Computed Poisson's ratio and shear modulus for crystals of space group C2/m that contain oxygen

What follows is a table of 10 crystals of space group C2/m that contain oxygen with their Poisson's ratio and shear modulus, each value calculated with MACE-MPA-0 in MACE 0.3.16.

| crystal | Poisson's ratio | shear modulus (GPa) |
|---|---|---|
| Sc2InCu3O6 | 0.37 | 36.6 |
| MgZn2Cd2O5 | 0.33 | 53.9 |
| Na5Li2AgO4 | 0.33 | 15.2 |
| KHf2TiO6 | 0.33 | 34.2 |
| ZrHf2TiO2 | 0.32 | 70.5 |
| HfTi2RuO8 | 0.32 | 83.1 |
| Al2GaAg3O6 | 0.31 | 64.1 |
| ThZr2O6 | 0.31 | 57.6 |
| Ga4SnO8 | 0.30 | 62.2 |
| Hf2SiGeO8 | 0.27 | 115.7 |

The shear modulus and the Poisson's ratio broadly run against each other here, so that a higher shear modulus usually comes with a lower Poisson's ratio. An example that does not follow the pattern is HfTi2RuO8, whose shear modulus of 83.1 GPa exceeds the 62.2 GPa of Ga4SnO8, while the Poisson's ratio of HfTi2RuO8 (0.32) is higher than that of Ga4SnO8 (0.30).

Whether all of these crystals can be made is not something these calculations can tell, and some of them exist only on paper so far.